Using SIESTA at the BLYP level, the densities of states near the Fermi level were computed for 12 crystals that contain aluminium, and the table below reports them. Structural relaxation was carried out earlier with PBE, and the relaxed structures served as input for these calculations. The mean atomic mass listed here is derived from the formula, not computed by the workflow.

```
crystal	mean atomic mass (u)	DOS within 0.2 eV of the Fermi level (states/eV per atom)
VAlN (P4/nmm)	30.6	0.58
TiAl2Ni (I4/mmm)	40.1	1.03
Al2NiCu (Cm)	44.1	0.24
ZnAl2Ni (P2_1/m)	44.5	0.32
NbAlN (P4/nmm)	44.6	0.38
AlMoN (P4/nmm)	45.6	0.45
AlRuN (P4/nmm)	47.4	0.36
Al4W (I4/m)	58.4	0.53
Al3NiCuIr (P4mm)	65.9	0.25
TiAlSb2 (P-4m2)	79.6	0.97
TaAlCo2 (P4/mmm)	81.4	0.74
Ta5Al2C3 (R-3m)	99.5	0.21
```

In this table, mean atomic mass and density of states near the Fermi level show no clear relation to each other. The highest density of states near the Fermi level in this set belongs to TiAl2Ni (1.03 states/eV per atom), and the lowest density of states near the Fermi level belongs to Ta5Al2C3 (0.21 states/eV per atom).